Crystals that contain gallium compared by formation energy and density

For 9 crystals that contain gallium, the formation energy and density given here were computed with PBE, using VASP 6.6.1.

| crystal | structure | formation energy (eV/atom) | density (g/cm³) |
|---|---|---|---|
| Ga2SeS2 | Imm2 | -0.62 | 3.946 |
| Al2GaN3 | Pm | -1.08 | 4.164 |
| Ga8P5N3 | I-4m2 | -0.23 | 4.559 |
| Ga4InAs5 | R3m | -0.31 | 5.121 |
| Ga5InSb3As2P | Cm | -0.22 | 5.133 |
| GaCuTeS | I2_12_12_1 | -0.37 | 5.175 |
| AlGa5SbN5 | Cm | -0.27 | 5.418 |
| AlGaBiSb | I2_12_12_1 | -0.06 | 5.591 |
| V3Ga | Pm-3n | -0.18 | 6.738 |

The formation energy and the density move largely in step, and a higher density is found mostly among the crystals whose formation energy is higher. Compare Ga8P5N3 with GaCuTeS. The former has the higher formation energy, -0.23 eV/atom against -0.37 eV/atom, but its density is lower, 4.559 g/cm³ against 5.175 g/cm³. The density ranges from 3.946 g/cm³ for Ga2SeS2 to 6.738 g/cm³ for V3Ga.